**Crystals of space group P6_3/mmc: density and volume per atom**

The table below lists density and volume per atom for 14 crystals of space group P6_3/mmc, calculated with PBE in VASP 6.6.1.

| crystal | density (g/cm³) | volume per atom (Å³) |
|---|---|---|
| ZrOs3 | 17.31 | 15.9 |
| CoRu2 | 11.17 | 12.9 |
| EuZnGe | 7.01 | 22.9 |
| Zr3H | 5.86 | 19.5 |
| AlAs3 | 5.44 | 19.2 |
| NaZr3 | 5.17 | 23.8 |
| Ca3Ta | 4.02 | 31.1 |
| Sc3SiF | 3.63 | 16.6 |
| Mg2TiN2 | 2.98 | 13.8 |
| NiCl | 2.79 | 28.0 |
| Mg7Te | 2.60 | 23.8 |
| CaScBe2 | 2.03 | 21.1 |
| Li3Y | 1.95 | 23.3 |
| Li3B | 1.11 | 11.9 |

Of all entries, Ca3Ta has the largest volume per atom (31.1 Å³) and Li3B the smallest (11.9 Å³). In this table the volume per atom and the density show no clear relation. For reference, density equals mean atomic mass over volume per atom. A value in u/Å³ is converted to g/cm³ by a factor of 1.6605. Volumes from PBE tend to exceed measured values slightly, which makes the densities slightly low.